Crystals of space group C2/m that contain zinc, formation energy, density of states near the Fermi level, lattice parameter a and density

I ran PBE calculations in SIESTA on 10 crystals of space group C2/m that contain zinc to get their formation energy, density of states near the Fermi level, lattice parameter a and density. The table gives the results.

```
crystal	formation energy (eV/atom)	DOS within 0.2 eV of the Fermi level (states/eV per atom)	a (Å)	density (g/cm³)
Na6ZnTl2	-0.032	0.426	9.54	3.7
MgZn	-0.040	0.306	10.28	4.1
Na6ZnSb2	-0.264	0.273	9.27	2.9
ZnSnO2	-1.096	0.140	11.96	6.6
MgZn2	-0.032	0.267	10.55	5.3
Na6ZnCd2	0.006	0.457	9.39	2.7
Mg4ZnPd	-0.295	0.272	10.63	4.0
ZnCuO2	-0.926	0.582	10.09	6.8
Na6ZnGa2	-0.015	0.400	9.24	2.3
Na6ZnSn2	-0.156	0.108	10.12	2.8
```

Of all entries, ZnSnO2 comes out with the largest lattice parameter a (11.96 Å), while Na6ZnGa2 has the smallest (9.24 Å). I see the lattice parameter a and the density rising together in most cases: a crystal with a larger lattice parameter a usually has a higher density. An exception I find is Mg4ZnPd, whose lattice parameter a (10.63 Å) is larger than that of ZnCuO2 (10.09 Å) while its density (4.0 g/cm³) is lower than that of ZnCuO2 (6.8 g/cm³). Another case that does not fit is Na6ZnSn2 compared with Na6ZnTl2. The lattice parameter a of Na6ZnSn2 is larger (10.12 Å for Na6ZnSn2, 9.54 Å for Na6ZnTl2), while its density is lower (2.8 g/cm³ for Na6ZnSn2, 3.7 g/cm³ for Na6ZnTl2). Mean lattice parameter a: 9.51 Å over the 5 crystals that contain sodium, 10.70 Å over the rest.